# Calculated Debye temperature, formation energy, elastic constant C44 and elastic constant C11 for crystals that contain germanium

All values of Debye temperature, formation energy, elastic constant C44 and elastic constant C11 in this table come from PET-OMat-S calculations performed with UPET on 9 crystals that contain germanium.

```
crystal	structure	elastic Debye temperature (K)	formation energy (eV/atom)	C44 (GPa)	C11 (GPa)
TiSi3Ge4	P-43m	297	0.234	29.17	87.91
SiGe	zinc blende	439	0.026	65.21	124.91
Ge2TeS	P4/mmm	275	-0.045	16.77	90.94
Ru4Ge3Sn	R3	336	-0.159	62.17	252.52
LiFe3Co3Si3Ge	R3m	508	-0.328	59.58	297.63
Ta3Co3SiGe2	P-6	373	-0.428	117.34	301.92
LaMg2Ge2	P-3m1	261	-0.497	27.41	86.35
Ca3GeAs	Pm-3m	281	-0.516	13.23	80.56
CaY2Ge2	P4/mbm	314	-0.746	46.25	105.93
```

In most cases, a higher Debye temperature goes together with a higher elastic constant C11. Compared with Ge2TeS, TiSi3Ge4 has a higher Debye temperature (297 K vs. 275 K) and still a lower elastic constant C11 (87.91 GPa vs. 90.94 GPa), contrary to the trend. The lowest Debye temperature is found for LaMg2Ge2 (261 K), the highest Debye temperature for LiFe3Co3Si3Ge (508 K). A mean Debye temperature of 404 K is found for the 4 entries that contain silicon, while the remaining entries give 293 K.